Crystals that contain selenium: minimum direct gaps

For 11 crystals that contain selenium I ran G0W0@r2SCAN calculations in VASP. The table gives the resulting minimum direct gaps. The structures were relaxed beforehand with r2SCAN. The mean atomic mass is not a calculated result. It follows from the formula.

| crystal | minimum direct gap (eV) | mean atomic mass (u) |
|---|---|---|
| Ag2Se (Cmcm) | 1.217 | 98.2 |
| InCu2BSe4 (I-4) | 1.292 | 71.1 |
| GaCu2BSe4 (I-4) | 1.745 | 65.4 |
| InSe (Pnnm) | 2.089 | 96.9 |
| GaSe (Pnnm) | 2.547 | 74.3 |
| ZnSe (P6_3mc) | 2.556 | 72.2 |
| AlSe (Pnnm) | 2.655 | 53.0 |
| LiInSe2 (I-42d) | 3.013 | 69.9 |
| ZnBeSe2 (Pmn2_1) | 3.573 | 58.1 |
| LiGaSe2 (I-42d) | 3.758 | 58.7 |
| Mg2SeS (I-42d) | 4.817 | 39.9 |

The minimum direct gap is largest for Mg2SeS, with 4.817 eV, and smallest for Ag2Se, with 1.217 eV. Where the mean atomic mass is higher, the minimum direct gap is mostly smaller. Compare ZnSe and GaCu2BSe4. The mean atomic mass of ZnSe is higher (72.2 u against 65.4 u), but its minimum direct gap, 2.556 eV, is larger than that of GaCu2BSe4, 1.745 eV. The mean atomic mass hardly differs between InCu2BSe4 (71.1 u) and LiInSe2 (69.9 u). The minimum direct gap does: 1.292 eV against 3.013 eV. Replacing one element by the next in its group lowers the minimum direct gap each time: AlSe 2.655 eV, GaSe 2.547 eV, InSe 2.089 eV.